**The work function and net spin moment per atom of films that contain titanium**

The table below lists the work function and net spin moment per atom of 14 films that contain titanium, all calculated with PBEsol in GPAW.

| crystal | crystal structure | film | work function (eV) | net moment per atom (μB) |
|---|---|---|---|---|
| TiRuO4(100) | Cmmm | 9.7 Å | 5.819 | 0.107 |
| TiAu2(001) | I4/mmm | 16.9 Å | 5.248 | 0.098 |
| TiGaCo2(110) | – | 8 Å, Ga at the surface | 4.896 | 0.124 |
| TiMnCo2(110) | – | 8 Å, Mn at the surface | 4.602 | 1.122 |
| TiFe2Sn(110) | Heusler | 6.3 Å | 4.512 | 0.496 |
| TiMnSi2(100) | Pmn2_1 | 5.6 Å | 4.488 | 0.266 |
| TiMnGa2(110) | Pmmm | 6.6 Å | 4.480 | 0.586 |
| Hf2Ti9In(0001) | – | 7 Å, Hf at the surface | 4.326 | 0.410 |
| TiMn2Sn(100) | Ama2 | 6.6 Å | 4.296 | 0.792 |
| TiAlAg2(110) | – | 8 Å, Ti at the surface | 4.269 | 0.310 |
| Ti6Zn2HgSn3(110) | – | 7 Å, Zn at the surface | 4.228 | 0.268 |
| TiCrSe2(11-20) | P-3m1 | 7.1 Å | 4.213 | 1.013 |
| TiAl2Ru2(001) | – | 14 Å, Ti at the surface | 3.701 | 0.059 |
| Ti4CuSi3(100) | – | 13 Å, Cu at the surface | 3.115 | 0.092 |

There is no evident pattern connecting the work function with the net spin moment per atom among these crystals. Although TiAlAg2(110) and TiCrSe2(11-20) share almost the same work function, 4.269 eV and 4.213 eV, the net spin moment per atom of TiAlAg2(110) is 0.310 μB and that of TiCrSe2(11-20) is 1.013 μB. The largest net spin moment per atom belongs to TiMnCo2(110) (1.122 μB), while TiAl2Ru2(001) has the smallest (0.059 μB).